The table lists the volume per atom and density of 18 crystals that contain sulfur, calculated with LDA in SIESTA. No calculation is needed for the mean atomic mass, which follows from the composition given by the formula.

| crystal | structure | mean atomic mass (u) | volume per atom (Å³) | density (g/cm³) |
|---|---|---|---|---|
| MgAl2S4 | spinel | 30 | 18.50 | 2.648 |
| MgCdSeS | P3m1 | 62 | 25.04 | 4.108 |
| Cu3SbS4 | I-42m | 55 | 18.75 | 4.877 |
| Si2Sn2SO7 | Cm | 36 | 12.35 | 4.905 |
| GeSeS | P2_1/m | 61 | 20.07 | 5.064 |
| W2S5O | I4/mmm | 68 | 22.10 | 5.110 |
| ZrHf2TiS8 | P2/m | 63 | 19.91 | 5.231 |
| Zn4TeSe2S | P3m1 | 72 | 22.73 | 5.289 |
| NaBiS2 | P4/mmm | 74 | 22.25 | 5.524 |
| Zn5HgTe3S3 | P3m1 | 84 | 24.29 | 5.734 |
| GeSnTeS | Amm2 | 88 | 24.49 | 5.949 |
| Mo4Se5S3 | Pm | 73 | 18.88 | 6.413 |
| W3MoS8 | P-6m2 | 75 | 16.87 | 7.415 |
| PdSbS | P2_13 | 87 | 19.22 | 7.494 |
| WMoTe2S2 | Pm | 100 | 21.68 | 7.648 |
| PbS | NiAs type | 120 | 25.60 | 7.760 |
| Hg4Te2SeS | P4/mmm | 146 | 24.26 | 10.001 |
| PtS | P4_2/mmc | 114 | 18.03 | 10.463 |

- Mean atomic mass and density are positively correlated in this set: crystals whose mean atomic mass is higher mostly have a higher density.
- One exception concerns MgCdSeS and Si2Sn2SO7. The mean atomic mass is higher for MgCdSeS (62 u) than for Si2Sn2SO7 (36 u), whereas the density is lower for MgCdSeS (4.108 g/cm³) than for Si2Sn2SO7 (4.905 g/cm³).
- That MgCdSeS is less dense than Si2Sn2SO7 while having heavier atoms is explained by the greater room its atoms occupy, with a volume per atom of 25.04 Å³ against 12.35 Å³. Density is mean atomic mass divided by volume per atom, so this is the whole explanation.
- Likewise, Zn5HgTe3S3 combines a higher mean atomic mass than Mo4Se5S3 (84 u versus 73 u) with a lower density (5.734 g/cm³ versus 6.413 g/cm³).
- Compared with Mo4Se5S3, Zn5HgTe3S3 has heavier atoms and yet a lower density. Its atoms take up more room (24.29 Å³ against 18.88 Å³ per atom), and because density equals mean atomic mass over volume per atom, this fully accounts for the result.
- No crystal in the table exceeds the density of PtS (10.463 g/cm³), and none falls below that of MgAl2S4 (2.648 g/cm³).